The following table summarises the effective electron mass and mean nearest-neighbour distance of 15 crystals of space group Amm2 that contain oxygen, each calculated with PBE as implemented in SIESTA. These calculations say nothing about whether each crystal can be made. Some of them exist only on paper so far.

| crystal | electron mass (mₑ) | mean nearest-neighbour distance (Å) |
|---|---|---|
| Sr2ZrHfO6 | 0.58 | 2.190 |
| BaCaZr2O6 | 0.77 | 2.173 |
| BaTiO3 | 0.84 | 2.073 |
| BaTi2PbO6 | 0.86 | 2.042 |
| SrPbBi4O8 | 0.46 | 2.411 |
| LaTaPb2O6 | 0.55 | 2.101 |
| MgTa2SnO8 | 0.94 | 1.946 |
| Ba2ScTaO6 | 0.73 | 2.165 |
| PbZrO3 | 0.36 | 2.135 |
| CaZn3O4 | 0.24 | 2.015 |
| MgZn3O4 | 0.22 | 1.973 |
| W3TeO12 | 0.52 | 1.879 |
| TiSnO3 | 1.11 | 1.950 |
| TaPb2BiO6 | 0.55 | 2.097 |
| CaZr2PbO6 | 0.79 | 2.144 |

For these crystals, the effective electron mass and the mean nearest-neighbour distance appear to vary independently of each other. The mean nearest-neighbour distance is largest for SrPbBi4O8 (2.411 Å) and smallest for W3TeO12 (1.879 Å).